Calculated surface energy and mean nearest-neighbour distance of films with (100) faces

This table holds 15 films with (100) faces. Its columns give the surface energy and mean nearest-neighbour distance. All values came from r2SCAN+rVV10 calculations in the unnamed plane-wave code.

```
crystal           crystal structure    film  surface energy (J/m²)  mean nearest-neighbour distance (Å)
ZrNi2Si2(100)                I4/mmm  11.2 Å                   2.68                               2.3438
KLaTi2O6(100)                 I-42m   8.2 Å                   1.33                               1.9964
NiPdSi2(100)                 Pmn2_1  10.1 Å                   1.90                               2.2939
Ba2CuO3(100)                   Immm   3.8 Å                   0.90                               2.1196
Cu2GeSe2S(100)               Cmc2_1  17.3 Å                   0.36                               2.2784
LaZnPO(100)                  P4/nmm   8.0 Å                   1.16                               2.3227
Sr2Ca2BiSbO(100)               I4mm   7.1 Å                   1.12                               2.7343
TiSi(100)                      Pnma   9.8 Å                   2.70                               2.4480
YRh2Ge2(100)                 I4/mmm   8.2 Å                   1.99                               2.5301
Hf2TaSi2(100)                P4/mbm  10.2 Å                   3.05                               2.5737
V8N(100)                   P4_2/mnm   8.6 Å                   3.20                               2.1959
CeCo2Si2(100)                I4/mmm   5.8 Å                   2.36                               2.3673
Ti2In5(100)                  P4/mbm   5.0 Å                   1.44                               2.8584
BaSrCa2Sb2O(100)               I4mm   7.2 Å                   1.10                               2.7617
Ca2SnO4(100)                   Pbam  11.5 Å                   1.93                               2.1248
```

In these crystals, the mean nearest-neighbour distance did not follow the surface energy in any clear way. The mean nearest-neighbour distance was largest for Ti2In5(100) (2.8584 Å) and smallest for KLaTi2O6(100) (1.9964 Å).